None of the numbers below were measured. The mean nearest-neighbour distance and density of these 10 crystals of four elements were calculated with PET-OMAD-S in UPET 0.3.1. The mean atomic mass is not a calculated result. It follows directly from each crystal's formula.

```
crystal       structure  mean nearest-neighbour distance (Å)  density (g/cm³)  mean atomic mass (u)
Li4PC2N3           Amm2                                1.604              1.4                  12.5
Sc2SiGeO7            Cm                                1.752              3.8                  27.5
ZrSi3Ge2C2         P3m1                                2.119              4.8                  43.1
K2TaNbO6         P4/mmm                                2.157              5.9                  44.8
HfTa2MoC4          Pmm2                                2.203             12.9                  85.5
Mg4Si3GeSe12         R3                                2.454              4.7                  60.1
GaIn2BSb4            Pm                                2.516              5.8                  99.7
Li4AlGaRh2        P-4m2                                2.549              5.3                  41.3
GaInSbAs           C2/m                                2.825              7.0                  95.3
Ca4SiI3Br         P-43m                                3.003              3.0                  72.1
```

- No crystal in the table exceeds the mean nearest-neighbour distance of Ca4SiI3Br, at 3.003 Å, and none falls below that of Li4PC2N3, at 1.604 Å.
- Here mean atomic mass and mean nearest-neighbour distance go hand in hand. Where the mean atomic mass is higher, the mean nearest-neighbour distance is usually larger too.
- HfTa2MoC4 and Li4AlGaRh2 go against this trend. HfTa2MoC4 has the higher mean atomic mass (85.5 u against 41.3 u), yet its mean nearest-neighbour distance is smaller, at 2.203 Å against 2.549 Å.